Calculated density of states near the Fermi level and work function of films that contain zirconium

The table lists the density of states near the Fermi level and work function of 12 films that contain zirconium, which we calculate with r2SCAN+SOC in the unnamed code. The structures come from a prior relaxation with r2SCAN.

| crystal | crystal structure | film | DOS within 0.2 eV of the Fermi level (states/eV per atom) | work function (eV) |
|---|---|---|---|---|
| ZrHfTiN3(010) | Imm2 | 8.9 Å | 0.43 | 2.154 |
| ZrTiN2(110) | P4/mmm | 4.4 Å | 0.53 | 2.468 |
| Zr3NbC2N2(11-20) | R-3m | 6.4 Å | 0.45 | 3.216 |
| Zr2Sb(100) | I4/mmm | 10.2 Å | 0.95 | 3.560 |
| Zr3Ti3SiGe2(10-10) | P-62m | 6.1 Å | 1.23 | 3.568 |
| ZrS(10-10) | NiAs type | 11.6 Å | 0.47 | 3.600 |
| Zr6ZnSb2(10-10) | P-62m | 13.2 Å | 0.93 | 3.667 |
| Zr2Rh(101) | I4/mcm | 8.4 Å | 1.15 | 3.681 |
| Zr6GeBi2(10-10) | P-62m | 19.8 Å | 0.62 | 3.717 |
| ZrHfSn(10-10) | P-62m | 20.0 Å | 0.69 | 3.857 |
| Zr3AlIn2(110) | P4/mmm | 8.7 Å | 0.94 | 3.861 |
| ZrTa2C3(10-10) | P-3m1 | 11.0 Å | 0.26 | 4.491 |

Among the crystals, ZrTa2C3(10-10) reaches the largest work function with 4.491 eV, while ZrHfTiN3(010) shows the smallest work function with 2.154 eV. Comparing the density of states near the Fermi level with the work function, we see no consistent pattern. Grouping the 3 crystals that contain nitrogen gives a mean work function of 2.613 eV. Outside this group the mean is 3.778 eV.